Effective electron mass and band gap for a set of crystals that contain oxygen

Listed below are 10 crystals that contain oxygen together with their effective electron mass and band gap, as calculated in CP2K 2026.2 at the PBE level. The crystal structures had been relaxed beforehand with a different method, rVV10. The mean atomic mass is simply read off from the formula of each crystal, not obtained from the calculations. As a rule, PBE gives band gaps that are smaller than the measured ones.

| crystal | electron mass (mₑ) | mean atomic mass (u) | band gap (eV) |
|---|---|---|---|
| WMoO6 (P2_1/m) | 0.586 | 46.97 | 1.270 |
| LaTaPb2O6 (Pmm2) | 0.409 | 83.03 | 1.835 |
| ScTaPb2O6 (Pmm2) | 0.323 | 73.63 | 2.513 |
| BaSnO2 (Cmc2_1) | 0.497 | 72.01 | 1.312 |
| HfGe3Sn2O9 (P4mm) | 0.511 | 51.85 | 1.466 |
| TaSn2BiO6 (Pmm2) | 0.621 | 72.33 | 1.519 |
| Sr2TaBiO6 (Pmm2) | 2.100 | 66.12 | 1.697 |
| CrMoO6 (P2_1/m) | 1.757 | 30.49 | 1.347 |
| HfTi2Ge3O9 (P4mm) | 0.430 | 42.41 | 1.535 |
| Ba2TaBiO6 (Pmm2) | 1.127 | 76.06 | 1.855 |

The band gap and the mean atomic mass tend to rise together: a larger band gap mostly goes with a higher mean atomic mass. The trend does not hold for HfTi2Ge3O9 and BaSnO2. Although the band gap of HfTi2Ge3O9 is larger (1.535 eV against 1.312 eV), its mean atomic mass of 42.41 u is lower than the 72.01 u of BaSnO2. Averaged over the 5 crystals that contain tantalum, the band gap is 1.884 eV. For the remaining crystals it is 1.386 eV.